Boron-doped crystals: distance to the site's neighbours, substitution energy and change in volume per atom

For 14 boron-doped crystals, the distance to the site's neighbours, substitution energy and change in volume per atom were calculated with PET-MAD-S 1.6 using UPET. The results are collected in the following table.

| crystal | crystal structure | defect | mean distance to neighbours (Å) | substitution energy (eV) | change in volume (%) |
|---|---|---|---|---|---|
| Si4GeC3 | P-43m | B-doped, cell of 32 atoms | 2.033 | 0.0 | 1.1 |
| WSiC2 | R3m | B-doped, cell of 28 atoms | 2.073 | 0.8 | 1.0 |
| Hf2TiC3 | I4/mmm | B-doped, cell of 30 atoms | 2.329 | 1.5 | 0.7 |
| Hf2TlC | P6_3/mmc | B-doped, cell of 32 atoms | 2.318 | 1.1 | 0.7 |
| Nb5C2N3 | P-6m2 | B-doped, cell of 40 atoms | 2.275 | 1.0 | 0.6 |
| HfWCN | P3m1 | B-doped, cell of 36 atoms | 2.283 | 0.8 | 0.6 |
| Ge3Sn2C | P3m1 | B-doped, cell of 24 atoms | 2.049 | -1.3 | 0.5 |
| TaNbCN | R3m | B-doped, cell of 28 atoms | 2.201 | 0.0 | 0.4 |
| MoSiC2 | P3m1 | B-doped, cell of 48 atoms | 2.058 | 0.7 | 0.4 |
| ZrN | NiAs type | B-doped, +0.8% biaxial strain in the (0001) plane, cell of 36 atoms | 2.339 | 3.0 | 0.2 |
| TiTaAl8 | P2/m | B-doped, cell of 40 atoms | 2.875 | 1.5 | -0.8 |
| BeGeAs2 | R3m | B-doped, cell of 28 atoms | 2.158 | 1.2 | -1.4 |
| Cu2SiS3 | Cc | B-doped, cell of 36 atoms | 1.971 | 0.6 | -2.1 |
| Si11Ge | C2 | B-doped, cell of 36 atoms | 2.075 | 0.4 | -2.4 |

Comparing the columns for substitution energy and change in volume per atom reveals no consistent trend.

Defect energies here refer to neutral defects, with the pure elements as the source and sink of exchanged atoms.